Using the unnamed code, the formation energy, minimum direct gap and mean nearest-neighbour distance were calculated at the rVV10 level for 11 crystals of space group C2/m that contain sulfur, and the values are summarised in the following table.

<table>
<tr><th>crystal</th><th>formation energy (eV/atom)</th><th>minimum direct gap (eV)</th><th>mean nearest-neighbour distance (Å)</th></tr>
<tr><td>WMoTe3S</td><td>−0.27</td><td>0.96</td><td>2.5979</td></tr>
<tr><td>SbS2</td><td>−0.33</td><td>0.75</td><td>2.3665</td></tr>
<tr><td>FePS3</td><td>−0.34</td><td>0.40</td><td>2.1376</td></tr>
<tr><td>BiSbS3</td><td>−0.38</td><td>0.62</td><td>2.6002</td></tr>
<tr><td>PtSnSe2S2</td><td>−0.39</td><td>0.88</td><td>2.5297</td></tr>
<tr><td>GeSnSb4S8</td><td>−0.40</td><td>0.39</td><td>2.7214</td></tr>
<tr><td>GeSnBi4S8</td><td>−0.49</td><td>0.58</td><td>2.7804</td></tr>
<tr><td>Pt2Sn3S10</td><td>−0.49</td><td>1.10</td><td>2.5137</td></tr>
<tr><td>PtSnS4</td><td>−0.50</td><td>1.20</td><td>2.4677</td></tr>
<tr><td>Nb2Sn3S10</td><td>−0.73</td><td>0.51</td><td>2.5002</td></tr>
<tr><td>HfPtS4</td><td>−1.00</td><td>0.77</td><td>2.4806</td></tr>
</table>

At 2.7804 Å, the mean nearest-neighbour distance of GeSnBi4S8 is the largest in the set. The smallest value, 2.1376 Å, belongs to FePS3. The mean nearest-neighbour distance gives no useful indication of the minimum direct gap for the crystals listed here.